For 10 crystals of space group P3_121, the minimum optical phonon frequency, mean nearest-neighbour distance and maximum zone-centre phonon frequency without LO shift were calculated with PBE using VASP and are given below.

```
crystal  min. optical phonon at Γ (cm⁻¹)  mean nearest-neighbour distance (Å)  max. phonon at Γ, no LO shift (cm⁻¹)
BSbO4                              54.12                                 1.55                                  1009
BeF2                               85.48                                 1.56                                   840
GaPO4                              52.80                                 1.60                                  1133
SiO2                              115.43                                 1.63                                  1138
GeO2                              111.52                                 1.77                                   882
GaSbO4                             26.88                                 1.87                                   824
BeCl2                              50.73                                 2.04                                   583
S                                  47.86                                 2.07                                   487
BeBr2                              30.41                                 2.20                                   518
Te                                 82.00                                 2.89                                   130
```

The largest mean nearest-neighbour distance belongs to Te (2.89 Å), the smallest to BSbO4 (1.55 Å). Crystals with a higher maximum zone-centre phonon frequency without LO shift tend to have a smaller mean nearest-neighbour distance. Compared with BSbO4, SiO2 has a higher maximum zone-centre phonon frequency without LO shift, 1138 cm⁻¹ against 1009 cm⁻¹, and nevertheless a larger mean nearest-neighbour distance, 1.63 Å against 1.55 Å. The mean nearest-neighbour distance grows steadily as one element descends its group: BeF2 1.56 Å, BeCl2 2.04 Å, BeBr2 2.20 Å.